The table below lists Debye temperature and maximum zone-centre phonon frequency without LO shift for 8 crystals of three elements, all calculated with PET-OMat-S in UPET 0.3.1.

| crystal | structure | elastic Debye temperature (K) | max. phonon at Γ, no LO shift (cm⁻¹) |
|---|---|---|---|
| Al3CdNi12 | P4/mmm | 441 | 328.9 |
| HfGeO4 | Cmmm | 549 | 771.6 |
| SrSbH | R3m | 200 | 1684.2 |
| Al5Cu5Ru2 | R3 | 357 | 399.7 |
| RuWO5 | Pmma | 564 | 790.4 |
| YIn2N3 | C2/c | 482 | 553.1 |
| Ru2W3Si10 | C2/m | 526 | 424.9 |
| Ru4Ge3C | R3 | 353 | 565.9 |

Sorting the table by maximum zone-centre phonon frequency without LO shift does not bring the Debye temperature into any clear order. The maximum zone-centre phonon frequency without LO shift runs from 328.9 cm⁻¹ for Al3CdNi12 up to 1684.2 cm⁻¹ for SrSbH.